Below are 10 point defects in crystals that contain titanium. For each, the distance to the site's neighbours and density of states near the Fermi level are given. The values come from LDA calculations in the unnamed plane-wave code.

```
crystal    crystal structure                      defect  mean distance to neighbours (Å)  DOS within 0.4 eV of the Fermi level (states/eV per atom)
TiTe2                      –               25% Sb, sheet                            2.920                                                      0.489
Ti                    P6/mmm  Ta-doped, cell of 36 atoms                            2.815                                                      1.106
Ti2Ga               P6_3/mmc  Ge-doped, cell of 36 atoms                            2.740                                                      0.995
Sr2TiRuO6             P4/mmm  La-doped, cell of 40 atoms                            2.683                                                      0.330
Ti3IrSi4                  Pm  Fe-doped, cell of 32 atoms                            2.416                                                      0.557
TiMo3C2N2              P-3m1                     12.5% P                            2.285                                                      0.353
Zr3HfTiN5                R3m                       20% C                            2.257                                                      0.309
TiTa3C3                  R3m  Nb-doped, cell of 28 atoms                            2.224                                                      0.426
Ti5Al2C3                R-3m  Nb-doped, cell of 40 atoms                            2.189                                                      0.355
Sr2TiNbO6             P4/mmm  Co-doped, cell of 40 atoms                            2.000                                                      0.191
```

The largest distance to the site's neighbours belongs to TiTe2 with 25% Sb, at 2.920 Å. The smallest distance to the site's neighbours belongs to Co-doped Sr2TiNbO6, at 2.000 Å. There is a positive tendency. Where the density of states near the Fermi level is higher, the distance to the site's neighbours is mostly larger too. Compare Nb-doped TiTa3C3 and La-doped Sr2TiRuO6. The density of states near the Fermi level of Nb-doped TiTa3C3 is higher: 0.426 states/eV per atom against 0.330 states/eV per atom. But its distance to the site's neighbours is smaller: 2.224 Å against 2.683 Å. Of the crystals listed, 3 contain carbon. Mean distance to the site's neighbours: 2.233 Å. Mean for the remainder: 2.547 Å.